## Calculated transverse speed of sound, volume per atom and c-axis lattice thermal conductivity at 300 K of crystals of space group P3m1 that contain sulfur

The table lists the transverse speed of sound, volume per atom and c-axis lattice thermal conductivity at 300 K of 6 crystals of space group P3m1 that contain sulfur, calculated with PET-OMAD-S in UPET.

| crystal | transverse speed of sound (km/s) | volume per atom (Å³) | c-axis lattice thermal conductivity at 300 K (W/(m K)) |
|---|---|---|---|
| Cd2HgS3 | 1.647 | 24.92 | 1.49 |
| MgBeCdS3 | 2.468 | 20.28 | 3.15 |
| Zn3CdSe2S2 | 2.245 | 22.08 | 6.50 |
| MgCd2S3 | 2.042 | 23.99 | 6.63 |
| MgCdSeS | 1.873 | 25.35 | 7.32 |
| Zn2CdS3 | 2.438 | 20.97 | 10.14 |

Crystals with a larger volume per atom tend to have a lower transverse speed of sound. MgCdSeS and Cd2HgS3 run against this tendency. MgCdSeS has the larger volume per atom of the two (25.35 Å³ against 24.92 Å³), yet its transverse speed of sound is higher (1.873 km/s against 1.647 km/s). Of all crystals listed, MgCdSeS has the largest volume per atom (25.35 Å³), while MgBeCdS3 has the smallest volume per atom (20.28 Å³).